Calculations with SIESTA at the AM05 level have now been completed for 8 crystals that contain tantalum, and the table gives their density and formation energy. The mean atomic mass is not a calculated result but follows from the formula.

| crystal | mean atomic mass (u) | density (g/cm³) | formation energy (eV/atom) |
|---|---|---|---|
| Ta2W3 (C2/m) | 183 | 18.568 | −0.083 |
| Ta3MoN2 (P3m1) | 111 | 14.315 | −0.852 |
| HfTa3C4 (Pm-3m) | 96 | 14.298 | −0.795 |
| Ta4Co7Cu (C2/m) | 100 | 13.524 | −0.231 |
| Ta3NbC4 (Pm-3m) | 85 | 12.986 | −0.678 |
| Ta2W2Si7Ge (Imm2) | 83 | 9.873 | −0.475 |
| Y2TaNbO8 (Immm) | 48 | 6.090 | −3.199 |
| NaLiTaNbS6 (R3) | 50 | 3.929 | −1.093 |

Among these crystals, Ta2W3 has the highest formation energy (−0.083 eV/atom) and Y2TaNbO8 the lowest (−3.199 eV/atom). As a rule, a higher formation energy goes along with a higher mean atomic mass in this table.

For Ta2W2Si7Ge and Ta3MoN2, things go the other way: Ta2W2Si7Ge leads in formation energy with −0.475 eV/atom against −0.852 eV/atom, but its mean atomic mass is lower, at 83 u compared with 111 u. On average, the formation energy comes to −1.657 eV/atom for the 3 crystals that contain niobium, against −0.487 eV/atom for the rest.